The table lists the band gap, effective hole mass, formation energy and minimum optical phonon frequency of 9 crystals that contain oxygen. All values were calculated with PBE in CP2K.

\begin{tabular}{lrrrrr}
\hline
crystal & structure & band gap (eV) & hole mass (mₑ) & formation energy (eV/atom) & min. optical phonon at Γ (cm⁻¹) \\
\hline
BaPbO2 & P4/mmm & 0.7 & 0.180 & -1.74 & -212.99 \\
Zr2Pb3O7 & I4/mmm & 2.0 & 0.563 & -2.14 & -106.93 \\
HfSi2SnO8 & Pmmm & 1.7 & 2.028 & -2.29 & -234.57 \\
Li2NbVO6 & R3 & 2.6 & 2.583 & -2.41 & 150.02 \\
YV2BiO8 & I-4 & 2.4 & 1.494 & -2.46 & 79.96 \\
La2GaInO6 & R-3 & 2.9 & 1.646 & -2.49 & 59.88 \\
ScAl2GaO6 & R3 & 4.4 & 1.666 & -2.77 & 182.12 \\
La2YGaO6 & R-3 & 4.5 & 1.313 & -2.98 & 88.02 \\
ScTaO4 & Cmmm & 2.6 & 2.114 & -3.20 & -53.89 \\
\hline
\end{tabular}

On the whole, the minimum optical phonon frequency is higher in crystals whose band gap is larger. The trend is not without exceptions. La2GaInO6 is an exception. Its band gap is larger than that of Li2NbVO6 (2.9 eV against 2.6 eV). Yet its minimum optical phonon frequency, 59.88 cm⁻¹, is lower than that of Li2NbVO6, 150.02 cm⁻¹. The crystals that contain gallium number 3. A mean minimum optical phonon frequency of 110.01 cm⁻¹ is found for them, against -63.07 cm⁻¹ for the rest. Band gaps calculated with PBE are usually smaller than measured ones. A negative frequency in this table is to be read as an imaginary one. Its presence shows that the structure is not stable in this form. It cannot be concluded from calculations of this kind that every crystal listed can be made. Some of them exist only on paper.